The table lists the formation energies of 10 crystals with the zinc-blende structure, which we calculate with RPA@r2SCAN in VASP. We relax the crystal structures with r2SCAN before these calculations. The column of mean atomic masses needs no calculation, since the formula fixes it.

```
crystal  mean atomic mass (u)  formation energy (eV/atom)
TaGe                   126.79                       1.083
ZnN                     39.69                       0.717
NiN                     36.35                       0.604
InBi                   161.90                       0.005
InN                     64.41                      -0.026
InSb                   118.29                      -0.172
MnN                     34.47                      -0.181
InAs                    94.87                      -0.308
InP                     72.90                      -0.312
GaAs                    72.32                      -0.438
```

Sorting by mean atomic mass leaves the formation energy without a clear pattern. Among the crystals that contain indium, 5 in all, the mean formation energy is -0.163 eV/atom. For the rest it is 0.357 eV/atom.